### Crystals of two elements: density and volume per atom

For 8 crystals of two elements, the density and volume per atom were calculated with vdW-DF-cx in SIESTA. The values are given below. The mean atomic mass requires no calculation beyond the formula.

<table>
<tr><th>crystal</th><th>structure</th><th>density (g/cm³)</th><th>mean atomic mass (u)</th><th>volume per atom (Å³)</th></tr>
<tr><td>Ti3Pd</td><td>Pm-3n</td><td>6.61</td><td>62.5</td><td>15.707</td></tr>
<tr><td>TaTe4</td><td>P4/mcc</td><td>7.88</td><td>138.3</td><td>29.153</td></tr>
<tr><td>LaIr3</td><td>R-3m</td><td>16.24</td><td>178.9</td><td>18.286</td></tr>
<tr><td>Zr3Au</td><td>Pm-3n</td><td>9.58</td><td>117.7</td><td>20.398</td></tr>
<tr><td>TiSi2</td><td>Cmcm</td><td>4.05</td><td>34.7</td><td>14.230</td></tr>
<tr><td>SbTe4</td><td>P4/mcc</td><td>6.63</td><td>126.4</td><td>31.689</td></tr>
<tr><td>InP</td><td>WC type</td><td>5.54</td><td>72.9</td><td>21.838</td></tr>
<tr><td>VMn</td><td>CsCl type</td><td>7.64</td><td>52.9</td><td>11.511</td></tr>
</table>

A tendency is seen for the mean atomic mass to be higher in crystals whose volume per atom is larger. SbTe4 and LaIr3 run against this. SbTe4 has the larger volume per atom (31.689 Å³ against 18.286 Å³), but its mean atomic mass, 126.4 u, is lower than the 178.9 u of LaIr3.